Calculated mean nearest-neighbour distance and density are given here for 12 crystals that contain mercury. The method is MACE-MPA-0, and the program is MACE 0.3.16. The mean atomic mass is taken from the formula, not from the calculations.

```
crystal,structure,mean nearest-neighbour distance (Å),density (g/cm³),mean atomic mass (u)
HgO,P3_121,2.069,10.0,108
Eu2CdHg,Heusler,3.412,8.4,154
MgHgO2,Amm2,2.151,8.0,64
CdHgSeO,P3m1,2.391,7.4,102
Cd5HgSe6,P-3m1,2.872,7.2,103
HgS,wurtzite,2.602,7.1,116
Hg2AsI,R3m,2.718,7.1,151
HgSnTeSe,Pmm2,2.846,7.1,131
Cd3HgTe4,P-43m,2.881,5.9,131
Zn2CdHgSe4,P3m1,2.547,5.8,95
CdHgPBr,Pmm2,2.569,5.7,106
CsRbHgPdI6,P4/nmm,3.002,4.7,129
```

At 3.412 Å, Eu2CdHg has the largest mean nearest-neighbour distance in the table. At the other end stands HgO, with 2.069 Å. Crystals with a larger mean nearest-neighbour distance mostly have a higher mean atomic mass as well. The rule has exceptions. One exception is Cd5HgSe6. Its mean nearest-neighbour distance of 2.872 Å exceeds the 2.602 Å of HgS. Its mean atomic mass, 103 u, is nevertheless lower than the 116 u of HgS.